The table lists the change in volume per atom and maximum gap near the Fermi level of 14 point defects in crystals that contain scandium. All values were calculated with PBEsol in Quantum ESPRESSO 7.5.

```
crystal    crystal structure                                                               defect  change in volume (%)  max. gap near the Fermi level (eV)
Sc2Si2O7                C2/m                                                               25% Pb                 4.175                                 2.7
ScN              zinc blende                                                             12.5% Mg                -0.428                                 2.6
YSc4N5                  I4/m                                                                20% O                -1.079                                 0.3
Sc2AlInN4               Pmm2                                           Sn-doped, cell of 32 atoms                 1.920                                 1.2
Y2ScGaN4                R-3m                                                               25% Ca                 0.179                                 0.7
ScTlS2              P6_3/mmc                                           As-doped, cell of 32 atoms                 0.346                                 0.7
Sc5Al2N7               I-4m2                                                              14.3% C                 2.176                                 0.3
Ba2ScNbO6              Fm-3m                                                             16.7% Cl                10.728                                 2.4
Sc3InN4                 R-3m                                           Zn-doped, cell of 32 atoms                -1.202                                 0.7
ScInCu2O4               C2/m  F-doped, −0.75% biaxial strain in the (001) plane, cell of 32 atoms                 1.360                                 0.7
ScAlIn2N4                 Pm                                                              6.25% O                 0.552                                 0.8
ScTaPb2O6               Pmm2                                                             8.33% Cl                11.392                                 2.5
Sc2AlN3                P-3m1                                            O-doped, cell of 24 atoms                -0.377                                 0.4
La3ScO6                   R3                                           Hf-doped, cell of 30 atoms                -1.541                                 2.8
```

The maximum gap near the Fermi level and the change in volume per atom are not clearly related here. Averaged over the 5 crystals that contain oxygen, the maximum gap near the Fermi level is 2.2 eV. Averaged over the others, it is 0.9 eV.